### Table: maximum zone-centre phonon frequency without LO shift and density for crystals that contain vanadium

We ran PBE calculations in Quantum ESPRESSO on 6 crystals that contain vanadium and collected their maximum zone-centre phonon frequency without LO shift and density in the table below.

| crystal | max. phonon at Γ, no LO shift (cm⁻¹) | density (g/cm³) |
|---|---|---|
| RbVCl3 (P6_3/mmc) | 322.35 | 2.919 |
| VAl2 (P6/mmm) | 397.17 | 3.933 |
| V3S2 (R32) | 440.17 | 5.016 |
| BiVO4 (I4_1/amd) | 843.34 | 6.073 |
| BiVO4 (Cmmm) | 670.52 | 6.837 |
| VZn3 (Cu3Au type) | 262.09 | 7.367 |

We see no clear connection between the density and the maximum zone-centre phonon frequency without LO shift in these crystals. Of all the entries, VZn3 has the highest density, at 7.367 g/cm³, and RbVCl3 has the lowest, at 2.919 g/cm³.